**Calculated lattice parameter a and band gap of crystals of space group Fm-3m that contain iodine**

For 6 crystals of space group Fm-3m that contain iodine I ran PBE calculations in SIESTA 5.4.2. The table shows the resulting lattice parameter a and band gap. The mean atomic mass isn't a calculated result. It follows directly from the formula. With PBE, calculated band gaps usually come out below the measured values. Calculations of this kind don't tell you whether all of these crystals can actually be made, and some of them exist only on paper.

| crystal | a (Å) | mean atomic mass (u) | band gap (eV) |
|---|---|---|---|
| Cs2HfI6 | 11.964 | 133.97 | 2.127 |
| Cs2SnI6 | 11.724 | 127.33 | 0.000 |
| Cs2AgSbI6 | 12.155 | 125.69 | 0.442 |
| Cs2GeI6 | 11.494 | 122.21 | 0.000 |
| Cs2KInI6 | 12.443 | 118.11 | 1.149 |
| Ba2AgIO6 | 8.593 | 60.54 | 0.000 |

As a rough trend, the entries with a larger band gap also have a larger lattice parameter a. One case that doesn't fit is Cs2HfI6 compared with Cs2AgSbI6. The band gap of Cs2HfI6 is 2.127 eV and that of Cs2AgSbI6 is 0.442 eV, but the lattice parameter a of Cs2HfI6 (11.964 Å) is smaller than the 12.155 Å of Cs2AgSbI6.